The values in the table were obtained from PBEsol calculations in the unnamed plane-wave code and cover the formation energy and basal-plane product of resistivity and mean free path of 15 crystals that contain arsenic.

```json
[
  {"crystal": "AlWAsC", "structure": "P3m1", "formation energy (eV/atom)": 0.35, "basal-plane product of resistivity and mean free path (×10⁻¹⁶ Ω m²)": 12.8},
  {"crystal": "Ga2SbAsN2", "structure": "P3m1", "formation energy (eV/atom)": 0.20, "basal-plane product of resistivity and mean free path (×10⁻¹⁶ Ω m²)": 24.3},
  {"crystal": "Mo2BAs", "structure": "P-6m2", "formation energy (eV/atom)": -0.21, "basal-plane product of resistivity and mean free path (×10⁻¹⁶ Ω m²)": 16.1},
  {"crystal": "TaAs2", "structure": "I4/mmm", "formation energy (eV/atom)": -0.32, "basal-plane product of resistivity and mean free path (×10⁻¹⁶ Ω m²)": 7.4},
  {"crystal": "LiGaAs", "structure": "P6_3/mmc", "formation energy (eV/atom)": -0.33, "basal-plane product of resistivity and mean free path (×10⁻¹⁶ Ω m²)": 19.1},
  {"crystal": "AlGa2AsN2", "structure": "P3m1", "formation energy (eV/atom)": -0.43, "basal-plane product of resistivity and mean free path (×10⁻¹⁶ Ω m²)": 25.5},
  {"crystal": "LaAl2As2", "structure": "P-3m1", "formation energy (eV/atom)": -0.57, "basal-plane product of resistivity and mean free path (×10⁻¹⁶ Ω m²)": 10.0},
  {"crystal": "TaAs", "structure": "WC type", "formation energy (eV/atom)": -0.61, "basal-plane product of resistivity and mean free path (×10⁻¹⁶ Ω m²)": 79.5},
  {"crystal": "SrIrAs", "structure": "P6_3/mmc", "formation energy (eV/atom)": -0.65, "basal-plane product of resistivity and mean free path (×10⁻¹⁶ Ω m²)": 8.7},
  {"crystal": "NbSiAs", "structure": "P4/nmm", "formation energy (eV/atom)": -0.68, "basal-plane product of resistivity and mean free path (×10⁻¹⁶ Ω m²)": 44.4},
  {"crystal": "Ta2AsP", "structure": "P-6m2", "formation energy (eV/atom)": -0.82, "basal-plane product of resistivity and mean free path (×10⁻¹⁶ Ω m²)": 69.8},
  {"crystal": "BaRh2As2", "structure": "I4/mmm", "formation energy (eV/atom)": -0.84, "basal-plane product of resistivity and mean free path (×10⁻¹⁶ Ω m²)": 14.3},
  {"crystal": "SrPdAs", "structure": "P6_3/mmc", "formation energy (eV/atom)": -0.96, "basal-plane product of resistivity and mean free path (×10⁻¹⁶ Ω m²)": 11.1},
  {"crystal": "ZrAs", "structure": "NiAs type", "formation energy (eV/atom)": -1.14, "basal-plane product of resistivity and mean free path (×10⁻¹⁶ Ω m²)": 19.5},
  {"crystal": "Sc2AsO", "structure": "R-3m", "formation energy (eV/atom)": -2.03, "basal-plane product of resistivity and mean free path (×10⁻¹⁶ Ω m²)": 13.6}
]
```

- In this set, the basal-plane product of resistivity and mean free path was largest for TaAs, with 79.5 ×10⁻¹⁶ Ω m², and smallest for TaAs2, with 7.4 ×10⁻¹⁶ Ω m².
- No clear connection between the formation energy and the basal-plane product of resistivity and mean free path was found in this set.
- Among the crystals in the table, 3 contain tantalum. Their mean basal-plane product of resistivity and mean free path came to 52.2 ×10⁻¹⁶ Ω m², while the remaining crystals averaged 18.3 ×10⁻¹⁶ Ω m².